The table holds calculated defect formation energy, maximum gap near the Fermi level and maximum shift of a host atom for 17 point defects in crystals that contain oxygen. All runs used r2SCAN+rVV10 in the unnamed code.

\begin{tabular}{lrrrrr}
\hline
crystal & crystal structure & defect & defect formation energy (eV) & max. gap near the Fermi level (eV) & max. shift of a host atom (Å) \\
\hline
NbVO5 & Cm & Nb-on-V antisite, cell of 28 atoms & -1.333 & 2.070 & 0.17 \\
La2AlFeO6 & R-3 & Fe-on-La antisite, cell of 40 atoms & 7.877 & 1.106 & 0.40 \\
Na2O & antifluorite & Cu interstitial, cell of 49 atoms & 3.683 & 2.032 & 1.17 \\
ScInO3 & R32 & Sc vacancy, cell of 39 atoms & 14.670 & 2.823 & 0.27 \\
ScZn3AlO6 & R3m & Al-on-Zn antisite (site 2 of 3), cell of 33 atoms & -2.016 & 2.612 & 0.23 \\
La3YO6 & P3m1 & O vacancy (site 5 of 6), cell of 39 atoms & 6.953 & 3.156 & 0.07 \\
PbTiO3 & P4mm & Pb-on-Ti antisite, +2\% biaxial strain in the (001) plane, cell of 40 atoms & 7.807 & 2.232 & 0.21 \\
Sr2GaSbO6 & I4/m & Sb vacancy, cell of 39 atoms & 13.260 & 2.493 & 0.19 \\
NiWO4 & P2/c & Ni vacancy, cell of 23 atoms & 4.862 & 1.270 & 0.13 \\
ScInSiGeO7 & P1 & Ge interstitial, cell of 34 atoms & 4.065 & 2.501 & 1.42 \\
NiO2 & P-3m1 & Ni vacancy, cell of 26 atoms & 7.541 & 0.283 & 0.08 \\
WO3 & P4/ncc & H interstitial, cell of 33 atoms & -0.293 & 1.739 & 0.42 \\
Zn2SiO4 & I-42d & Si interstitial, cell of 29 atoms & 4.536 & 1.738 & 1.30 \\
BaO2 & Pnma & O vacancy (site 1 of 2), cell of 23 atoms & 0.790 & 3.856 & 1.11 \\
ZrTiPb2O6 & P4mm & O vacancy (next to 1 Zr), cell of 29 atoms & 5.589 & 1.273 & 0.52 \\
ZrO2 & P4\_2/nmc & Zr vacancy, cell of 23 atoms & 5.738 & 2.706 & 0.29 \\
MgO & rock salt & O interstitial, cell of 55 atoms & 8.826 & 5.092 & 0.69 \\
\hline
\end{tabular}

In this table, the maximum shift of a host atom and the maximum gap near the Fermi level show no clear relation. Of all entries, the O interstitial in MgO shows the largest maximum gap near the Fermi level, 5.092 eV. At the other end is the Ni vacancy in NiO2, with 0.283 eV.